Fermi velocity and density of states near the Fermi level for a set of crystals of space group P6/mmm

Here we give the Fermi velocity and density of states near the Fermi level of 11 crystals of space group P6/mmm. The values come from PBEsol calculations in FLEUR MaX-R8.1. The calculations do not give the mean atomic mass. We obtain it from the formula.

```
crystal  mean atomic mass (u)  mean Fermi velocity (×10⁵ m/s)  DOS within 0.2 eV of the Fermi level (states/eV per atom)
CeZn2                    90.3                             1.8                                                       1.95
CrB2                     24.5                             2.7                                                       0.85
Zr                       91.2                             3.4                                                       0.96
LaHg2                   180.0                             5.6                                                       0.67
YB2                      36.8                             6.0                                                       0.33
ScB2                     22.2                             6.1                                                       0.31
MoB2                     39.2                             6.6                                                       0.48
WB2                      68.5                             7.4                                                       0.46
LiZn2                    45.9                             9.9                                                       0.26
TlBi2                   207.4                            10.8                                                       0.47
Hg                      200.6                            11.8                                                       0.19
```

Crystals with a higher density of states near the Fermi level mostly have a lower Fermi velocity. There are exceptions. Among the departures from this tendency is TlBi2. Its density of states near the Fermi level of 0.47 states/eV per atom exceeds the 0.31 states/eV per atom of ScB2, whereas its Fermi velocity (10.8 ×10⁵ m/s) is higher than the 6.1 ×10⁵ m/s found for ScB2. The Fermi velocity increases steadily along CrB2 2.7 ×10⁵ m/s, MoB2 6.6 ×10⁵ m/s, WB2 7.4 ×10⁵ m/s. Here one element goes down a group of the periodic table.